## Films with (010) faces: calculated ionisation energy, band gap and electron affinity

The table below lists the ionisation energy, band gap and electron affinity of 11 films with (010) faces, as calculated with LDA in CP2K 2026.2. Before these calculations, the crystal structures had been relaxed with a different method, PBEsol.

```
crystal	crystal structure	film	ionisation energy (eV)	band gap (eV)	electron affinity (eV)
LaYSc2O6(010)	Cm	5.2 Å	4.644	2.827	1.8
Sc2InN3(010)	Immm	4.5 Å	4.522	1.385	3.1
Cu2BrCl(010)	Pmc2_1	6.6 Å	5.273	1.359	3.9
Al3InBi3As(010)	Cm	8.9 Å	4.778	0.688	4.1
Cd3HgTe4(010)	Cm	11.5 Å	5.378	1.225	4.2
CsI3(010)	Pnma	17.0 Å	5.833	1.674	4.2
Ge5Te4S(010)	Cm	8.2 Å	4.864	0.651	4.2
AlB3As2P2(010)	Cm	3.4 Å	5.601	1.345	4.3
Al2B3P5(010)	Cm	6.8 Å	5.651	0.735	4.9
Ag3SnP7(010)	P2_1/m	16.5 Å	5.304	0.238	5.1
V2O5(010)	Pmmn	17.3 Å	6.873	0.862	6.0
```

In general, a larger electron affinity goes along with a higher ionisation energy in these crystals, with some exceptions. Not every pair fits the tendency. The electron affinity of Ag3SnP7(010) (5.1 eV) is larger than that of CsI3(010) (4.2 eV), but the ionisation energy of Ag3SnP7(010), 5.304 eV, is lower than the 5.833 eV found for CsI3(010).